Computed densities of crystals of space group R-3m

We run SCAN+rVV10 calculations in VASP 6.6.1 on 10 crystals of space group R-3m and collect their densities in the table below. Unlike the other columns, the mean atomic mass follows from the formula rather than from the calculations.

```
crystal  mean atomic mass (u)  density (g/cm³)
Bi2Te2S                 141.0            7.432
YCuO2                    46.1            5.035
YAuO2                    79.5            8.094
Sb2Te3                  125.3            6.441
Pb2SeS                  131.4            7.947
Sn2SeS                   87.1            5.656
CoCl2                    43.3            3.511
Al6C3N2                  20.5            3.074
Al2CO                    20.5            3.470
Ge2SeS                   64.1            5.154
```

If we scan the density column, YAuO2 comes out on top and Al6C3N2 ends up at the bottom. The table shows a clear tendency. Crystals whose mean atomic mass is higher mostly have a density that is higher too. One exception shows up with Bi2Te2S and YAuO2: Bi2Te2S has the higher mean atomic mass (141.0 u against 79.5 u), and still its density is lower, 7.432 g/cm³ against 8.094 g/cm³. Compare Bi2Te2S with YAuO2. The atoms of Bi2Te2S are heavier, but each one also gets more space: 31.51 Å³ against 16.30 Å³. Since density is the mean atomic mass divided by the volume per atom, that extra space is what makes Bi2Te2S the less dense one. The 4 crystals that contain sulfur have a mean density of 6.547 g/cm³, and the others have one of 4.938 g/cm³.